Maximum atomic spin moment, defect formation energy and maximum shift of a host atom of lithium interstitials

The numbers below are calculated, not measured. They give maximum atomic spin moment, defect formation energy and maximum shift of a host atom for 7 lithium interstitials, from PBEsol runs in the unnamed plane-wave code.

\begin{tabular}{lrrrrr}
\hline
crystal & crystal structure & defect & max. spin moment of an atom (μB) & defect formation energy (eV) & max. shift of a host atom (Å) \\
\hline
In2CuO4 & spinel & Li interstitial, cell of 29 atoms & 0.53 & -2.6 & 0.55 \\
VO2 & P4\_2/mnm & Li interstitial, cell of 25 atoms & 0.92 & -1.6 & 0.17 \\
Ti2SnO6 & C2 & Li interstitial, cell of 37 atoms & 0.10 & -1.5 & 0.52 \\
CoF2 & P4\_2/mnm & Li interstitial, −1.6\% biaxial strain in the (001) plane, cell of 25 atoms & 2.45 & -1.4 & 0.15 \\
Fe2O3 & R-3c & Li interstitial, cell of 41 atoms & 0.82 & -1.1 & 0.16 \\
FeAl2O4 & spinel & Li interstitial, cell of 29 atoms & 3.01 & 1.0 & 1.22 \\
La5YO9 & Cm & Li interstitial, cell of 31 atoms & 0.04 & 1.8 & 0.24 \\
\hline
\end{tabular}

Sorting by maximum atomic spin moment doesn't put the maximum shifts of a host atom in any clear order. Of all these crystals, the Li interstitial in FeAl2O4 has the largest maximum shift of a host atom and the Li interstitial in CoF2 the smallest. The values are 1.22 Å and 0.15 Å.